Crystals of three elements and their calculated density of states near the Fermi level, density and volume per atom

For 10 crystals of three elements, the density of states near the Fermi level, density and volume per atom given below were obtained from PBEsol calculations performed with VASP 6.6.1. The mean atomic mass is not a calculated quantity but follows directly from the chemical formula.

| crystal | DOS within 0.2 eV of the Fermi level (states/eV per atom) | mean atomic mass (u) | density (g/cm³) | volume per atom (Å³) |
|---|---|---|---|---|
| Co2MoB4 (Immm) | 0.261 | 37 | 7.6 | 8.04 |
| Ni3Si5P (P3m1) | 0.313 | 39 | 4.9 | 13.20 |
| V2SiGe (Pmmm) | 0.704 | 51 | 6.3 | 13.30 |
| Zr2BC (P4/mmm) | 0.352 | 51 | 6.3 | 13.47 |
| Ag2RhRu (P4/mmm) | 1.661 | 105 | 11.5 | 15.16 |
| Ta2AlCu (Pmmm) | 0.529 | 113 | 12.1 | 15.48 |
| ZrNb3Si4 (Pm) | 0.519 | 60 | 6.4 | 15.63 |
| Zn3Pt3Sn2 (Pm) | 0.323 | 127 | 12.5 | 16.89 |
| AgAuSn (R3m) | 0.333 | 141 | 11.9 | 19.75 |
| YMg3Si2 (P6/mmm) | 0.454 | 36 | 3.0 | 20.23 |

The data suggest that the mean atomic mass is generally higher in crystals whose density is higher. Not all crystals follow this pattern. The density is higher for Co2MoB4 (7.6 g/cm³) than for V2SiGe (6.3 g/cm³), whereas the mean atomic mass of Co2MoB4 (37 u) is lower than that of V2SiGe (51 u). Heavier atoms would by themselves raise the density of V2SiGe. However, its volume per atom of 13.30 Å³, compared with 8.04 Å³ for Co2MoB4, more than compensates, and as density is the mean atomic mass divided by the volume per atom, V2SiGe ends up the less dense crystal.